We start from 10 crystals that contain barium. For each of them the table gives the formation energy and density of states near the Fermi level, calculated at the r2SCAN level with GPAW.

| crystal | structure | formation energy (eV/atom) | DOS within 0.2 eV of the Fermi level (states/eV per atom) |
|---|---|---|---|
| BaSrNbPbO6 | Pmmm | -2.573 | 0.1 |
| BaBiO3 | cubic perovskite | -1.956 | 0.2 |
| Ba2NbRuO6 | P4/mmm | -2.642 | 0.2 |
| Ba2TaRuO6 | P4/mmm | -2.685 | 0.2 |
| BaPt2B2 | I4/mmm | -0.399 | 0.3 |
| BaSi2 | CdI2 type | -0.407 | 0.3 |
| BaBi2 | Cmcm | -0.753 | 0.3 |
| Ba3Al2Sn2 | Immm | -0.636 | 0.3 |
| BaAg5 | P6/mmm | -0.163 | 0.5 |
| Ba3Ca | P6_3/mmc | 0.037 | 1.7 |

Compare the density of states near the Fermi level with the formation energy: where one is higher, the other is usually higher too. The tendency does not hold for Ba2TaRuO6 and BaSrNbPbO6. The density of states near the Fermi level of Ba2TaRuO6 is higher, 0.2 states/eV per atom against 0.1 states/eV per atom, but its formation energy, -2.685 eV/atom, is lower than that of BaSrNbPbO6, -2.573 eV/atom. The formation energy is highest for Ba3Ca, at 0.037 eV/atom, and lowest for Ba2TaRuO6, at -2.685 eV/atom.